The 18 crystals that contain titanium in the table come with their density and mean nearest-neighbour distance. These are SCAN results from VASP. The mean atomic mass is not a calculated result. It follows from the formula.

```
crystal	structure	density (g/cm³)	mean atomic mass (u)	mean nearest-neighbour distance (Å)
TiAu4	I4/m	16.8	167.1	2.77
HfTi	WC type	9.6	113.2	2.98
HfTi	P-3m1	9.7	113.2	2.92
Zr6TiTe2	P-62m	7.2	94.5	2.86
Ti4NiPt3Ge4	R3m	9.4	93.8	2.49
Hf4TiN5	C2/m	12.5	83.2	2.19
TiAlCoPt	P4mm	10.2	82.2	2.57
Ti2SiGe	Pmma	4.7	49.1	2.59
SrTi2PbO6	Fm-3m	6.7	48.7	2.12
Ti4SeC	I-4m2	4.7	47.1	2.17
BaTiO3	P4mm	6.0	46.6	2.10
Ti4CS	I-4m2	4.3	39.3	2.14
TiSi	P4/nmm	4.2	38.0	2.69
SrTiO3	I4/mcm	5.1	36.7	2.10
SrTiO3	P4mm	5.1	36.7	2.09
ZrTi5N6	C2/m	5.8	34.6	2.11
CaTiO3	P4mm	3.9	27.2	1.99
MgTi2O4	spinel	4.1	26.3	1.97
```

- Where the mean atomic mass is higher, the mean nearest-neighbour distance is usually larger too.
- Hf4TiN5 breaks the pattern when set beside TiSi. Its mean atomic mass is higher (83.2 u against 38.0 u). Its mean nearest-neighbour distance, however, is smaller (2.19 Å against 2.69 Å).
- The largest mean nearest-neighbour distance in the table belongs to HfTi (WC type), at 2.98 Å. The smallest belongs to MgTi2O4, at 1.97 Å.
- In the series CaTiO3 1.99 Å, SrTiO3 (P4mm) 2.09 Å, BaTiO3 2.10 Å, each heavier element gives a larger value of mean nearest-neighbour distance.